Crystals that contain sodium, with calculated band gap, density and mean nearest-neighbour distance

This table holds calculated band gap, density and mean nearest-neighbour distance for 13 crystals that contain sodium. The method was HSE06, and the program VASP.

```
crystal               band gap (eV)  density (g/cm³)  mean nearest-neighbour distance (Å)
NaLi7 (Im-3m)                 0.000            0.655                                 3.09
Na5Li3 (Im-3m)                0.000            0.902                                 3.44
Na2PC2N (Pmm2)                3.668            1.564                                 1.79
NaCN (Pmmn)                   6.863            1.676                                 1.61
Na2LiSb (Heusler)             1.182            2.973                                 3.16
Na5LiSb2 (P4/mmm)             1.071            3.001                                 3.19
Na2InH4BrO4 (P4/nmm)          4.784            3.074                                 1.43
NaBeAs (P6_3/mmc)             1.979            3.164                                 2.51
BaNaVF6 (P312)                3.724            3.621                                 2.06
Na2CdSnSe3S (Cm)              1.931            3.812                                 2.56
NaAsSe2 (R3m)                 1.040            4.589                                 2.78
NaAlHg2S4 (I-42m)             2.002            4.941                                 2.39
KNaTaNbO6 (Pmmm)              3.219            5.776                                 2.14
```

As a tendency, the crystals whose mean nearest-neighbour distance is larger show a smaller band gap. One departure from this concerns Na2LiSb and NaAsSe2. Although the mean nearest-neighbour distance of Na2LiSb is larger, at 3.16 Å against 2.78 Å, its band gap is larger, at 1.182 eV against 1.040 eV.

Likewise, Na5LiSb2 has the larger mean nearest-neighbour distance when compared with NaLi7, with 3.19 Å against 3.09 Å. Its band gap is nevertheless larger: 1.071 eV for Na5LiSb2 and 0.000 eV for NaLi7. Among these crystals the mean nearest-neighbour distance is largest for Na5Li3 (3.44 Å) and smallest for Na2InH4BrO4 (1.43 Å).